# Calculated densities of states at the Fermi level of crystals of three elements

For 9 crystals of three elements we ran PBE calculations in CP2K. The table shows the resulting densities of states at the Fermi level. Structure relaxation was done beforehand, using LDA. The mean atomic mass in the table is not a calculated result. It follows directly from the formula.

```
crystal           mean atomic mass (u)  DOS at the Fermi level (states/eV per atom)
Ag2Au3Pt (P4mm)                 166.96                                         0.34
Ag2PtIr3 (P4mm)                 164.58                                         0.72
PtRh2Ru3 (P3m1)                 117.35                                         1.14
CoSb6Te2 (P-62m)                116.08                                         0.63
Cu3Ag2Pt (P4mm)                 100.24                                         0.30
HfNbN2 (P3m1)                    74.85                                         0.68
NbMoN2 (P3m1)                    54.22                                         0.61
ZrNbN2 (P3m1)                    53.04                                         0.80
TiNbN2 (P3m1)                    42.20                                         0.67
```

We do not see any clear link between mean atomic mass and density of states at the Fermi level for these crystals. The density of states at the Fermi level ranges from 0.30 states/eV per atom for Cu3Ag2Pt up to 1.14 states/eV per atom for PtRh2Ru3. Taking only the 3 crystals that contain silver, the mean density of states at the Fermi level comes to 0.45 states/eV per atom. The rest of the table gives 0.76 states/eV per atom.